Densities of states near the Fermi level across crystals of two elements, computed values

This report covers 10 crystals of two elements. Their densities of states near the Fermi level were obtained from r2SCAN calculations carried out with VASP. The crystal structures were relaxed beforehand with PBEsol, a different method from the one used for these values. The mean atomic mass is included for reference and is simply worked out from the formula of each crystal.

```
crystal  structure  DOS within 0.2 eV of the Fermi level (states/eV per atom)  mean atomic mass (u)
LiAl         Fd-3m                                                        0.1                 16.96
Al4Ni3        C2/m                                                        0.5                 40.57
Cu2As       P4/nmm                                                        0.3                 67.34
Ru2Si     P6_3/mmc                                                        1.2                 76.74
AlRu3        Fm-3m                                                        0.9                 82.55
NbSe2     I4_1/amd                                                        0.4                 83.62
Ta4N5         I4/m                                                        0.2                 88.20
In4Te      P-42_1c                                                        0.5                117.38
MnBi     NiAs type                                                        0.4                131.96
ZrHf9        P-6m2                                                        0.6                169.76
```

The highest density of states near the Fermi level belongs to Ru2Si (1.2 states/eV per atom), the lowest density of states near the Fermi level to LiAl (0.1 states/eV per atom). Knowing the mean atomic mass of a crystal in this table tells you little about its density of states near the Fermi level. The mean atomic mass of AlRu3 (82.55 u) is very close to that of NbSe2 (83.62 u), while the density of states near the Fermi level is clearly different: 0.9 states/eV per atom for AlRu3 and 0.4 states/eV per atom for NbSe2.